**Table: maximum shift of a host atom and outward shift of the neighbours of point defects in crystals that contain germanium**

This table holds maximum shift of a host atom and outward shift of the neighbours of 15 point defects in crystals that contain germanium, each computed with Tersoff using LAMMPS 22 Jul 2025.

```
crystal  crystal structure                                                defect  max. shift of a host atom (Å)  mean outward shift of neighbours (Å)
Si7Ge5                P3m1            Ge vacancy (site 4 of 5), cell of 35 atoms                            0.6                                −0.135
Si7Ge3                 R3m            Ge vacancy (site 3 of 3), cell of 29 atoms                            0.5                                −0.155
Si11Ge                P3m1          Si vacancy (site 10 of 11), cell of 35 atoms                            0.3                                 0.267
Si11Ge3                 Cm           Si vacancy (site 9 of 11), cell of 55 atoms                            0.3                                 0.193
Si5Ge3                  Cm            Si vacancy (site 2 of 5), cell of 31 atoms                            0.2                                 0.182
Si3Ge                   R3            Ge vacancy (site 2 of 3), cell of 23 atoms                            0.2                                 0.209
Si2Ge                   Cm            Si vacancy (site 6 of 8), cell of 23 atoms                            0.2                                 0.132
Si3Ge5                  Cm            Ge vacancy (site 4 of 5), cell of 31 atoms                            0.2                                 0.140
SiGe3                   Cm            Ge vacancy (site 3 of 9), cell of 35 atoms                            0.2                                 0.155
SiGe5                 Imm2  Ge vacancy (next to 3 Ge and 1 Si), cell of 29 atoms                            0.2                                 0.125
Si5Ge7                P3m1            Ge vacancy (site 2 of 7), cell of 47 atoms                            0.2                                 0.140
SiGe6                 C2/m            Ge vacancy (site 2 of 6), cell of 41 atoms                            0.1                                 0.105
Si7Ge                   R3     Ge-on-Si antisite (site 1 of 3), cell of 32 atoms                            0.0                                 0.043
SiGe                  R-3m                   Ge-on-Si antisite, cell of 64 atoms                            0.0                                 0.034
SiGe4                 C2/m                   Ge-on-Si antisite, cell of 30 atoms                            0.0                                 0.033
```

The outward shift of the neighbours spans −0.155 Å (the Ge vacancy in Si7Ge3) to 0.267 Å (the Si vacancy in Si11Ge). The outward shift of the neighbours and the maximum shift of a host atom show no clear relation in this table.